**A survey of maximum atomic spin moment, Fermi velocity and degree of spin polarisation near the Fermi level in crystals of two elements**

Here we compare 12 crystals of two elements in terms of their maximum atomic spin moment, Fermi velocity and degree of spin polarisation near the Fermi level. The values were computed with LDA (VWN), using FLEUR MaX-R8.1. Before these calculations, all structures were relaxed with PBEsol.

```
crystal             max. spin moment of an atom (μB)  mean Fermi velocity (×10⁵ m/s)  degree of spin polarisation (%)
MnBi (NiAs type)                                 3.4                            5.21                                2
Mn2Co (Fmmm)                                     1.4                            2.12                                6
MnPt (R-3m)                                      3.4                            3.32                               14
FeCo (R-3m)                                      1.8                            2.50                               16
MnPt3 (Cu3Au type)                               3.6                            3.85                               34
Fe3Ge (Cu3Au type)                               2.1                            2.16                               62
AlFe (CsCl type)                                 0.7                            3.22                               65
CoAg (P4/mmm)                                    1.7                            2.62                               75
FePt (CsCl type)                                 3.0                            2.97                               82
TbH2 (fluorite)                                  5.9                            0.47                               94
TbTe (rock salt)                                 5.6                            0.45                               95
DyP (rock salt)                                  4.9                            0.28                               98
```

Of the crystals in the table, DyP has the highest degree of spin polarisation near the Fermi level, at 98 %, and MnBi the lowest, at 2 %. Crystals with a higher Fermi velocity mostly show a lower degree of spin polarisation near the Fermi level, even if a few do not follow this pattern.

One exception is AlFe: its Fermi velocity of 3.22 ×10⁵ m/s is higher than that of Mn2Co (2.12 ×10⁵ m/s), but its degree of spin polarisation near the Fermi level, 65 %, is higher than the 6 % of Mn2Co. If we separate out the 4 crystals that contain manganese, their mean degree of spin polarisation near the Fermi level comes to 14 %, while the rest average 73 %. It is instructive to look at Mn2Co and Fe3Ge. Their Fermi velocity hardly differs (2.12 ×10⁵ m/s, 2.16 ×10⁵ m/s), but the degree of spin polarisation near the Fermi level of Mn2Co is 6 % and that of Fe3Ge is 62 %.